**Minimum direct gap and effective electron mass: calculated values for crystals that contain zirconium**

This table gives calculated values of the minimum direct gap and effective electron mass for 7 crystals that contain zirconium, obtained with LDA in FLEUR MaX-R8.1. The structures used here come from an earlier relaxation with r2SCAN.

```
crystal,minimum direct gap (eV),electron mass (mₑ)
ZrHf3O8 (P-4m2),4.3,0.9
ZrHf3O8 (P-42m),4.4,0.8
ZrHf3O8 (Pm-3m),3.3,0.8
ZrO2 (fluorite),3.7,0.8
ZrSnO3 (P4mm),2.1,0.4
PbZrO3 (cubic perovskite),2.3,0.3
ZrHfPb2O6 (Fm-3m),2.3,0.3
```

Of the crystals listed, ZrHf3O8 (P-42m) has the largest minimum direct gap, 4.4 eV, and ZrSnO3 has the smallest, 2.1 eV. With some exceptions, the crystals with larger effective electron masses are also those with larger minimum direct gaps. ZrSnO3 and PbZrO3 run against this tendency. Although the effective electron mass of ZrSnO3 is larger, 0.4 mₑ as against 0.3 mₑ, its minimum direct gap (2.1 eV) is smaller than that of PbZrO3 (2.3 eV). Among the 4 crystals that contain hafnium, the minimum direct gap averages 3.6 eV, and among the others it averages 2.7 eV.